I calculated the densities of states near the Fermi level of 6 crystals of space group Fm-3m with r2SCAN. The program used was GPAW 26.7.0. The results are collected in the table. The crystal structures had been relaxed with PBE before these calculations. The mean atomic mass is not a calculated result. It follows directly from the chemical formula.

```
crystal    mean atomic mass (u)  DOS within 0.2 eV of the Fermi level (states/eV per atom)
AlCu3                      54.4                                                       0.26
AlFe3                      48.6                                                       0.93
Mn3Al                      47.9                                                       0.68
La2MnCoO6                  48.8                                                       0.46
Sr2ZnReO6                  52.3                                                       0.40
NbSnPb2O6                  72.2                                                       0.44
```

The density of states near the Fermi level and the mean atomic mass seem to move in opposite directions. There may be exceptions to this. Comparing AlFe3 and Mn3Al shows an exception. The density of states near the Fermi level is higher for AlFe3 (0.93 states/eV per atom) than for Mn3Al (0.68 states/eV per atom). The mean atomic mass, however, is higher for AlFe3 (48.6 u) than for Mn3Al (47.9 u). Of all crystals in the table, AlFe3 has the highest density of states near the Fermi level, at 0.93 states/eV per atom. AlCu3 has the lowest density of states near the Fermi level, at 0.26 states/eV per atom.